Young's modulus, bulk modulus and formation energy for crystals that contain indium

For 12 crystals that contain indium we calculated the Young's modulus, bulk modulus and formation energy with PET-MAD-S 1.6 in UPET. The values are set out in the following table.

\begin{tabular}{lrrrr}
\hline
crystal & structure & Young's modulus (GPa) & bulk modulus (GPa) & formation energy (eV/atom) \\
\hline
ScGa4In3N8 & P1 & 189 & 159.26 & -0.5608 \\
Lu2InN3 & I4/mmm & 312 & 169.81 & -1.4061 \\
In2CuAg5 & Pmm2 & 73 & 82.27 & -0.0099 \\
InAuSn3 & Cc & 45 & 54.67 & -0.0284 \\
YSc2In2N5 & R3m & 273 & 180.75 & -1.2490 \\
Al2In3P5 & R3m & 91 & 69.87 & -0.4918 \\
Al2Ga3InAs4P2 & Pm & 99 & 66.88 & -0.5059 \\
Al2Ga2InP5 & Imm2 & 111 & 76.14 & -0.5646 \\
Ga2In4Sb3As3 & P3m1 & 63 & 49.09 & -0.2492 \\
Ba4Mg2In2SiGe3 & Fmm2 & 68 & 38.11 & -0.5609 \\
Mg3In3Si2 & Pm & 35 & 34.80 & 0.0870 \\
AlIn4Sb3P2 & R3m & 62 & 51.06 & -0.2476 \\
\hline
\end{tabular}

Mg3In3Si2 shows the highest formation energy in the table, at 0.0870 eV/atom, whilst Lu2InN3 shows the lowest, at -1.4061 eV/atom. Crystals whose Young's modulus is higher mostly show a lower formation energy.

In2CuAg5 and Ga2In4Sb3As3 are an exception: the Young's modulus of In2CuAg5 is higher (73 GPa against 63 GPa), but its formation energy of -0.0099 eV/atom is higher than that of Ga2In4Sb3As3 (-0.2492 eV/atom). Averaged over the 3 crystals that contain nitrogen, the formation energy is -1.0720 eV/atom. For the others the mean is -0.2857 eV/atom.